## Worked example: density of states near the Fermi level and formation energy of crystals of space group P-6m2

We start from a table of 10 crystals of space group P-6m2. The columns give the density of states near the Fermi level and formation energy, which were obtained from PBEsol calculations run in VASP 6.6.1. Note the difference in kind here: the mean atomic mass comes from the formula alone, not from the calculations.

```
crystal     DOS within 0.2 eV of the Fermi level (states/eV per atom)  mean atomic mass (u)  formation energy (eV/atom)
Zr4ZnGeC2                                                        0.57                  65.9                       -0.73
BaSrTi2S6                                                        0.24                  51.3                       -1.67
ScTaBO                                                           0.23                  63.2                       -1.27
TiNb4AlC2                                                        0.80                  58.8                       -0.46
Fe7Ni                                                            1.24                  56.2                        0.01
Zn3Pt3Sn2                                                        0.35                 127.3                       -0.28
InNi4                                                            1.50                  69.9                        0.28
Na6SiSe                                                          0.27                  30.6                       -0.28
Ba2Hf2P3F3                                                       0.28                  78.2                       -1.94
Ti6GaAs                                                          0.90                  54.0                       -0.45
```

Reading down the density of states near the Fermi level column, InNi4 has the highest value at 1.50 states/eV per atom, and ScTaBO has the lowest at 0.23 states/eV per atom. As a rule, formation energy and density of states near the Fermi level move together in this table. A higher formation energy tends to come with a higher density of states near the Fermi level, though not in every case. Compare Na6SiSe and Zr4ZnGeC2. Na6SiSe has the higher formation energy, -0.28 eV/atom against -0.73 eV/atom. But its density of states near the Fermi level, 0.27 states/eV per atom, is lower than the 0.57 states/eV per atom of Zr4ZnGeC2.